## Calculated degree of spin polarisation near the Fermi level and net spin moment per atom of crystals that contain aluminium

The degree of spin polarisation near the Fermi level and net spin moment per atom reported here for 11 crystals that contain aluminium are calculated values. I obtained them with PBEsol, as implemented in VASP 6.6.1, and list them in the table.

```
crystal                    degree of spin polarisation (%)  net moment per atom (μB)
Dy3AlN (Pm-3m)                                        94.8                       2.9
AlGaFe3 (R-3m)                                        35.1                       1.1
Mn4Al5Co (P4/mmm)                                     27.8                       0.9
MnAl3N (P4/mmm)                                       18.8                       0.5
AlCoAg (R3m)                                          40.1                       0.3
Ce2TiAlO6 (P4/mmm)                                    97.6                       0.3
TiAl3Co3W (P-4m2)                                     23.4                       0.3
TiAlO3 (R-3)                                          97.3                       0.2
AlCoO3 (cubic perovskite)                             62.1                       0.2
RbAlCuN2 (P-4m2)                                      26.1                       0.1
Al4CoNiPd2 (I4mm)                                      9.2                       0.1
```

- In this set, the degree of spin polarisation near the Fermi level is highest for Ce2TiAlO6 and lowest for Al4CoNiPd2, at 97.6 % and 9.2 % respectively.
- The degree of spin polarisation near the Fermi level and the net spin moment per atom show no consistent relation across these crystals.
- Splitting the table, the 3 crystals that contain oxygen average 85.7 % in degree of spin polarisation near the Fermi level, while the others average 34.4 %.